**Density of states near the Fermi level and formation energy for a set of crystals of four elements**

Below are 9 crystals of four elements. Their density of states near the Fermi level and formation energy were calculated using PBEsol as implemented in VASP 6.6.1.

```
crystal	structure	DOS within 0.2 eV of the Fermi level (states/eV per atom)	formation energy (eV/atom)
SrMnCO2	P4/mmm	0.375	-1.046
MgHg3Te3Se	P4/mmm	0.452	-0.256
NbGaGeC	R3m	0.564	0.437
Al2Co2CuPt	P-4m2	1.229	0.054
HfTiNbN3	I4mm	0.367	-1.714
NiCuAgSn	Pmn2_1	0.423	-0.018
MgV3Cu3Pd	P4mm	0.600	0.074
Ga2Cd4AgIr	R3m	0.403	0.015
CrRuCN	P6_3mc	0.670	0.061
```

On the whole, the density of states near the Fermi level is higher where the formation energy is higher. Not every pair fits. NbGaGeC has a formation energy of 0.437 eV/atom and Al2Co2CuPt one of 0.054 eV/atom, yet the density of states near the Fermi level of NbGaGeC (0.564 states/eV per atom) is lower than that of Al2Co2CuPt (1.229 states/eV per atom). The tendency also fails for Ga2Cd4AgIr and MgHg3Te3Se, where Ga2Cd4AgIr has the higher formation energy, at 0.015 eV/atom against -0.256 eV/atom, while its density of states near the Fermi level of 0.403 states/eV per atom is lower than the 0.452 states/eV per atom of MgHg3Te3Se. NbGaGeC has the highest formation energy in the table (0.437 eV/atom), and HfTiNbN3 the lowest formation energy (-1.714 eV/atom).